The table lists the mean nearest-neighbour distance and density of 15 crystals that contain tin, calculated with GFN1-xTB in tblite. The mean atomic mass is obtained from the formula alone and is not an outcome of the calculations.

| crystal | structure | mean atomic mass (u) | mean nearest-neighbour distance (Å) | density (g/cm³) |
|---|---|---|---|---|
| Si2SnC5 | P3m1 | 29.37 | 1.7314 | 4.6 |
| Si6SnC9 | P3m1 | 24.71 | 1.8418 | 3.8 |
| Si4Ge2SnC3 | I-4m2 | 41.23 | 2.0788 | 4.4 |
| Ge5Sn2C | R3m | 76.57 | 2.3514 | 5.6 |
| Si4Ge4SnC | R3m | 53.36 | 2.3566 | 4.2 |
| Si8GeSn3 | P1 | 54.45 | 2.4334 | 3.7 |
| Si6GeSn | P-42m | 44.98 | 2.4426 | 3.2 |
| Si4Ge3Sn | Pmm2 | 56.12 | 2.4597 | 3.9 |
| Si5Ge3Sn4 | Cm | 69.43 | 2.4689 | 4.3 |
| Si3Ge10Sn3 | Imm2 | 72.92 | 2.4754 | 4.8 |
| Si3Ge9Sn4 | Cm | 75.80 | 2.4947 | 4.9 |
| Si2Ge7Sn3 | Cm | 76.73 | 2.5063 | 5.0 |
| Ge2Sn | Cm | 87.99 | 2.5075 | 5.4 |
| Ge3Sn | P6_3mc | 84.15 | 2.5155 | 5.3 |
| SiGeSn2 | P2/c | 84.53 | 2.5512 | 5.1 |

Of the crystals listed, SiGeSn2 has the largest mean nearest-neighbour distance, 2.5512 Å, and Si2SnC5 has the smallest, 1.7314 Å. With some exceptions, the crystals with higher mean atomic masses are also those with larger mean nearest-neighbour distances. The tendency does not hold for Ge5Sn2C and Si4Ge3Sn. The mean atomic mass of Ge5Sn2C, 76.57 u, is higher than that of Si4Ge3Sn, 56.12 u, but its mean nearest-neighbour distance, 2.3514 Å, is smaller than the 2.4597 Å of Si4Ge3Sn.